PBEsol calculations in Quantum ESPRESSO 7.5 supply the change in volume per atom, maximum atomic spin moment, distance to the site's neighbours and maximum gap near the Fermi level for the 8 point defects in crystals that contain scandium of this table.

| crystal | crystal structure | defect | change in volume (%) | max. spin moment of an atom (μB) | mean distance to neighbours (Å) | max. gap near the Fermi level (eV) |
|---|---|---|---|---|---|---|
| Sc2Si2O7 | C2/m | 25% Mg | 0.1 | 0.15 | 2.126 | 4.44 |
| La2ScAlO6 | R-3 | Cd-doped, cell of 40 atoms | 3.6 | 0.14 | 2.148 | 3.80 |
| ScAsO4 | I4_1/amd | 16.7% Si | -0.9 | 0.15 | 1.638 | 3.48 |
| Y3ScO6 | P3m1 | Cl-doped, cell of 30 atoms | 12.6 | 0.05 | 2.872 | 3.35 |
| Sc2Ti2O7 | C2/m | 16.7% Pb | 2.4 | 0.13 | 2.328 | 2.00 |
| ScGa2InO6 | P-3m1 | Cd-doped, cell of 30 atoms | 3.0 | 0.22 | 2.127 | 1.84 |
| ScAlGa2N4 | P-42m | Pb-doped, cell of 32 atoms | 3.4 | 0.13 | 2.289 | 1.39 |
| YScInN3 | Imm2 | Ba-doped, cell of 30 atoms | 3.4 | 0.12 | 2.556 | 1.16 |

In most cases, a crystal with a larger distance to the site's neighbours also has a larger change in volume per atom. Sc2Ti2O7 with 16.7% Pb has a larger distance to the site's neighbours than Cd-doped La2ScAlO6 (2.328 Å against 2.148 Å). Its change in volume per atom, at 2.4 %, is nevertheless smaller than the 3.6 % of Cd-doped La2ScAlO6. Cl-doped Y3ScO6 has the largest change in volume per atom in the table (12.6 %). The smallest belongs to ScAsO4 with 16.7% Si (-0.9 %).